Computed minimum direct gaps for crystals of space group Pmm2

For 15 crystals of space group Pmm2, the table gives the minimum direct gaps as obtained from PBE calculations carried out with PySCF. These calculations start from structures relaxed with PBEsol, not with the method used for the properties themselves. The mean atomic mass is simply obtained from the formula, whereas the other values come from the calculations.

| crystal | mean atomic mass (u) | minimum direct gap (eV) |
|---|---|---|
| Ca2TiSnO6 | 34.3 | 3.285 |
| SrCaZrTiO6 | 36.3 | 2.843 |
| Al4As3P | 45.5 | 1.528 |
| BaSrZrTiO6 | 46.0 | 2.504 |
| Al8As7P | 48.2 | 1.571 |
| Al3InAs2P2 | 50.9 | 1.393 |
| SrZrTiPbO6 | 53.0 | 2.807 |
| BaTi2PbO6 | 53.6 | 2.103 |
| Ba2TiSnO6 | 53.7 | 2.399 |
| Al8SbAs7 | 53.9 | 1.152 |
| Ba2HfTiO6 | 59.7 | 2.733 |
| BaZr2PbO6 | 62.3 | 3.626 |
| Ga4As3P | 66.8 | 0.746 |
| TiSnPb2O6 | 67.7 | 1.985 |
| HfTiPb2O6 | 73.7 | 2.260 |

No clear trend links the minimum direct gap to the mean atomic mass among the entries listed.